The table lists the calculated band gaps of 15 crystals that contain aluminium, obtained with G0W0@PBE in VASP. The structures had been relaxed with PBEsol before these calculations. Unlike the other columns, the mean atomic mass follows directly from the formula.

| crystal | mean atomic mass (u) | band gap (eV) |
|---|---|---|
| LaYAl2O6 (P-3m1) | 37.8 | 5.2 |
| YScAlInN4 (Pmm2) | 41.5 | 2.4 |
| Sc2AlGa3PN5 (P3) | 35.6 | 3.5 |
| Al2GaInP4 (Pmm2) | 45.3 | 2.1 |
| ScAlB2N4 (P3m1) | 18.7 | 3.1 |
| ScAl2InSe6 (R3) | 68.8 | 2.1 |
| K2AlInTe4 (I-42m) | 91.3 | 2.2 |
| AlGaIn2O6 (P-6m2) | 42.2 | 3.4 |
| AlTlAsP (R3m) | 84.3 | 0.7 |
| Al5InN6 (P3m1) | 27.8 | 2.7 |
| AlSbP2 (Cm) | 52.7 | 0.7 |
| AlGaO3 (Cm) | 28.9 | 5.8 |
| LaAl2InO6 (R32) | 40.4 | 3.3 |
| Al3AsP2 (Cm) | 36.3 | 2.5 |
| AlGaO3 (R-3) | 28.9 | 6.4 |

As a tendency, a smaller band gap is found together with a higher mean atomic mass. LaYAl2O6 runs against this tendency: its mean atomic mass is higher than that of Al5InN6 (37.8 u vs. 27.8 u), but its band gap is larger (5.2 eV vs. 2.7 eV). The 5 crystals that contain oxygen have a mean band gap of 4.8 eV, the others one of 2.2 eV.